The table below lists the transverse speed of sound, mean nearest-neighbour distance, minimum optical phonon frequency and density of 10 crystals of space group Cmmm, calculated with SevenNet-0 in SevenNet.

| crystal | transverse speed of sound (km/s) | mean nearest-neighbour distance (Å) | min. optical phonon at Γ (cm⁻¹) | density (g/cm³) |
|---|---|---|---|---|
| Sr2I2O | 1.528 | 2.910 | 21.4 | 4.7 |
| Na2YSe2F | 2.582 | 2.589 | 40.6 | 3.6 |
| GePbO4 | 2.785 | 1.973 | 107.8 | 7.9 |
| ZrHf3N4 | 2.798 | 2.261 | -43.8 | 12.0 |
| NbWSi4 | 2.872 | 2.661 | 91.2 | 7.5 |
| TaNb3O8 | 3.123 | 2.028 | 63.6 | 6.7 |
| Nb3VO8 | 3.290 | 2.028 | 12.3 | 5.2 |
| YNbO4 | 3.378 | 2.055 | -119.0 | 4.9 |
| SiGe2SnO8 | 4.440 | 1.878 | 154.1 | 5.8 |
| TiGeO4 | 4.625 | 1.928 | 113.2 | 5.0 |

Of all the crystals listed, TiGeO4 comes out with the highest transverse speed of sound (4.625 km/s), while Sr2I2O has the lowest (1.528 km/s). As a rule, the transverse speed of sound goes down as the mean nearest-neighbour distance goes up, though not in every case. YNbO4 does not fit this tendency. Its mean nearest-neighbour distance is larger than that of GePbO4 (2.055 Å against 1.973 Å), yet its transverse speed of sound is higher (3.378 km/s against 2.785 km/s). On average, the transverse speed of sound comes to 3.950 km/s for the 3 crystals that contain germanium and to 2.796 km/s for the remaining ones. Imaginary phonon frequencies are shown in the table as negative numbers. Such a frequency means this form of the structure is not stable.